# Computed volume per atom and band gap of crystals that contain chlorine

The following table holds the volume per atom and band gap of 6 crystals that contain chlorine. Each value was obtained from a PBEsol calculation in VASP.

\begin{tabular}{lrrr}
\hline
crystal & structure & volume per atom (Å³) & band gap (eV) \\
\hline
HCl & I4mm & 20.27 & 5.1 \\
KCl & CsCl type & 26.22 & 5.0 \\
RbCl & CsCl type & 29.46 & 4.9 \\
CsCl & CsCl type & 33.75 & 5.1 \\
RbCl & rock salt & 35.09 & 4.8 \\
Ra2PCl & R-3m & 37.29 & 1.1 \\
\hline
\end{tabular}

The volume per atom ranges from 20.27 Å³ for HCl to 37.29 Å³ for Ra2PCl. Crystals with a larger volume per atom tend to have a smaller band gap. Compare CsCl with KCl. The volume per atom is 33.75 Å³ for CsCl and 26.22 Å³ for KCl. The band gap, however, is 5.1 eV for CsCl and 5.0 eV for KCl, so it is larger for CsCl. Consider KCl 26.22 Å³, RbCl (CsCl type) 29.46 Å³, CsCl 33.75 Å³. These crystals differ in a single element from one group, and their volume per atom grows with every step down the group.

Calculations with PBEsol usually underestimate band gaps compared with measurement.